The table lists the distance to the site's neighbours and change in volume per atom of 10 point defects in crystals that contain strontium. All values were calculated with HSE06 in the unnamed plane-wave code.

| crystal | crystal structure | defect | mean distance to neighbours (Å) | change in volume (%) |
|---|---|---|---|---|
| SrLu2O4 | Cmcm | In-doped, cell of 28 atoms | 2.629 | 0.28 |
| Sr5TeSe4 | I4/m | As-doped, cell of 40 atoms | 3.205 | 0.32 |
| Sr3V2O8 | R-3m | S-doped, cell of 52 atoms | 2.149 | 2.98 |
| SrPdAs | P6_3/mmc | Ag-doped, cell of 24 atoms | 2.551 | 0.71 |
| SrAl4O7 | C2/c | Cd-doped, cell of 48 atoms | 2.146 | 2.58 |
| SrPdP | P6_3/mmc | S-doped, cell of 24 atoms | 2.432 | −0.32 |
| SrCuAs | P6_3/mmc | 6.25% Sn | 2.581 | 1.23 |
| SrCuO2 | P4/mmm | 25% Sb | 2.042 | 6.07 |
| SrPt2Si | P6_222 | La-doped, cell of 36 atoms | 3.513 | −0.13 |
| SrAgBiSe3 | P2_1/m | Sb-doped, cell of 24 atoms | 2.922 | −0.33 |

The change in volume per atom ranges from −0.33 % for Sb-doped SrAgBiSe3 to 6.07 % for SrCuO2 with 25% Sb. In most cases, the crystal with the larger distance to the site's neighbours has the smaller change in volume per atom. As-doped Sr5TeSe4 and S-doped SrPdP go against this tendency. The distance to the site's neighbours of As-doped Sr5TeSe4 is larger, at 3.205 Å against 2.432 Å. Yet its change in volume per atom is larger, at 0.32 % against −0.32 %. The mean change in volume per atom is 2.98 % for the 4 crystals that contain oxygen. It is 0.25 % for all other crystals.